Below are 6 sheets that contain tellurium with their mean nearest-neighbour distance and in-plane Young's modulus. All values are calculated, with PET-OMAD-S+D3(BJ) in UPET 0.3.1.

```
crystal	mean nearest-neighbour distance (Å)	in-plane Young's modulus (N/m)
InTe	2.7821	43
Ga2TeS	2.4492	60
Ga6Te3Se2S	2.4631	63
Ga2TeSe	2.4797	63
W3Te5Se	2.6259	96
WTe2	2.7100	102
```

Of the crystals listed, InTe has the largest mean nearest-neighbour distance (2.7821 Å) and Ga2TeS the smallest mean nearest-neighbour distance (2.4492 Å). The mean nearest-neighbour distance and the in-plane Young's modulus do not appear to be related in any clear way here.